The table below lists the lattice parameter a and minimum optical phonon frequency of 13 crystals of space group Pm-3m that contain tellurium. All values were calculated with PBEsol in VASP 6.6.1.

| crystal | a (Å) | min. optical phonon at Γ (cm⁻¹) |
|---|---|---|
| Na3TeF | 4.669 | 108.6 |
| Mg4TeSe3 | 5.579 | 51.5 |
| Cu3SbTe4 | 5.682 | 30.2 |
| Rb3TeF | 5.472 | 47.8 |
| Sr4Te3S | 6.481 | 27.5 |
| Ca4Te3Se | 6.206 | 55.9 |
| Mg3TeC | 4.460 | 116.1 |
| Ca3TeC | 4.959 | 76.0 |
| Cs3TeF | 5.760 | 32.0 |
| SnPb3Te4 | 6.404 | 22.6 |
| Ba4Te3Se | 6.856 | 42.4 |
| K3TeF | 5.222 | 78.7 |
| Ba3GeTe4 | 6.793 | -132.6 |

It can be seen that minimum optical phonon frequency and lattice parameter a mostly run in opposite directions: the crystals with a higher minimum optical phonon frequency usually have a smaller lattice parameter a. Not all crystals follow the trend, as Ba4Te3Se and SnPb3Te4 show. The minimum optical phonon frequency is higher for Ba4Te3Se (42.4 cm⁻¹ versus 22.6 cm⁻¹), but the lattice parameter a of Ba4Te3Se, 6.856 Å, is larger than that of SnPb3Te4, 6.404 Å. Another exception is seen when Ca4Te3Se is compared with Cu3SbTe4. Although the minimum optical phonon frequency of Ca4Te3Se is higher (55.9 cm⁻¹ versus 30.2 cm⁻¹), the lattice parameter a of Ca4Te3Se is larger, with 6.206 Å against 5.682 Å. The minimum optical phonon frequency ranges from -132.6 cm⁻¹ for Ba3GeTe4 to 116.1 cm⁻¹ for Mg3TeC.

A negative entry in this phonon table should be read as an imaginary frequency. When an imaginary frequency is found, the structure is taken to be unstable in this form.